## Mean nearest-neighbour distance, formation energy and density for crystals of space group P4/mmm

Here we look at 11 crystals of space group P4/mmm. Their mean nearest-neighbour distance, formation energy and density were calculated with SevenNet-0, using SevenNet 0.13.0, and are collected in the table. Unlike the other columns, the mean atomic mass comes straight from the formula and not from the calculations.

```
crystal,mean atomic mass (u),mean nearest-neighbour distance (Å),formation energy (eV/atom),density (g/cm³)
Ga2Ni2N,54.2,2.07,0.0501,7.74
Ti2Ta2NbNi5,84.4,2.64,-0.2199,10.03
CoWSi4,59.2,2.37,-0.3532,6.94
Al2CoNi,42.9,2.48,-0.6515,6.01
ScH2F,16.5,1.99,-1.4020,1.73
Cs2CdPbCl6,79.8,2.92,-1.5727,3.88
ZrRuPb2O6,70.3,2.19,-1.6622,8.38
NbInPb2O6,71.8,2.19,-1.7053,8.27
LiTi2BiO6,40.8,2.09,-2.3933,5.76
RbMgCuF4,35.6,2.18,-2.4011,3.55
TbY2ClO4,54.5,2.37,-3.2770,5.25
```

- If we order the crystals by mean nearest-neighbour distance, the mean atomic mass mostly increases along the list as well.
- Not every pair follows this. Although Al2CoNi has a larger mean nearest-neighbour distance than ZrRuPb2O6 (2.48 Å against 2.19 Å), its mean atomic mass is lower (42.9 u against 70.3 u).
- The mean nearest-neighbour distance ranges from 1.99 Å for ScH2F up to 2.92 Å for Cs2CdPbCl6.